Effective hole mass, effective electron mass, mean nearest-neighbour distance and band gap of crystals that contain sulfur

Below are effective hole mass, effective electron mass, mean nearest-neighbour distance and band gap of 7 crystals that contain sulfur. The values come from optB86b-vdW calculations run in VASP 6.6.1.

```
crystal            hole mass (mₑ)  electron mass (mₑ)  mean nearest-neighbour distance (Å)  band gap (eV)
HfPbSO2 (P4/mmm)            0.296                0.18                                 2.33            1.5
Al4TeSeS2 (P3m1)            0.311                0.75                                 2.45            0.5
SrS (rock salt)             0.521                0.41                                 3.00            2.4
Hf3Se2S4 (P3m1)             0.307                0.54                                 2.57            0.5
LiAuH2S2 (Pm)               0.373                0.25                                 1.72            0.7
Hf3Se2S4 (P-3m1)            0.298                0.55                                 2.57            0.5
Zn2AlAgS4 (I-42m)           0.566                0.19                                 2.32            1.8
```

In most pairs of crystals, the one with the larger effective electron mass has the smaller band gap. SrS and HfPbSO2 break the pattern. Effective electron mass: 0.41 mₑ for SrS, 0.18 mₑ for HfPbSO2. Band gap: 2.4 eV for SrS, 1.5 eV for HfPbSO2, so the band gap of SrS is larger.

Effective electron mass is largest for Al4TeSeS2, at 0.75 mₑ, and smallest for HfPbSO2, at 0.18 mₑ. Averaged over the 3 crystals that contain selenium, effective electron mass is 0.61 mₑ. Over the remaining crystals it is 0.26 mₑ.